## Crystals of space group P-3m1, band gap and mean nearest-neighbour distance

Calculated values of the band gap and mean nearest-neighbour distance follow for 16 crystals of space group P-3m1. The method is r2SCAN+rVV10, and the program is VASP 6.6.1. The mean atomic mass is not a calculated result. It follows from the formula.

| crystal | band gap (eV) | mean atomic mass (u) | mean nearest-neighbour distance (Å) |
|---|---|---|---|
| Cs2Al2Sb2O7 | 3.92 | 52 | 1.992 |
| HC | 3.89 | 7 | 1.107 |
| GaInS2 | 1.50 | 62 | 2.430 |
| CaAg2S2 | 1.24 | 64 | 2.669 |
| Rb2PtC2 | 1.18 | 78 | 2.151 |
| GaInSe2 | 0.92 | 86 | 2.557 |
| GaInTe2 | 0.49 | 110 | 2.685 |
| In2Pb2Se5 | 0.30 | 115 | 2.862 |
| Sb2Se3 | 0.27 | 96 | 2.831 |
| GeSb4Te4 | 0.00 | 119 | 2.977 |
| SiSn | 0.00 | 73 | 2.544 |
| Au2Ge2Te5 | 0.00 | 131 | 2.884 |
| ZrTeSe | 0.00 | 99 | 2.782 |
| TiTeSe | 0.00 | 85 | 2.641 |
| IrRu | 0.00 | 147 | 2.633 |
| Ga4GeTe7 | 0.00 | 104 | 2.775 |

The mean atomic mass and the mean nearest-neighbour distance tend to rise together. Compare IrRu with Sb2Se3: the mean atomic mass is 147 u and 96 u, so IrRu has the higher mean atomic mass. The mean nearest-neighbour distance of IrRu (2.633 Å) is nevertheless smaller than that of Sb2Se3 (2.831 Å).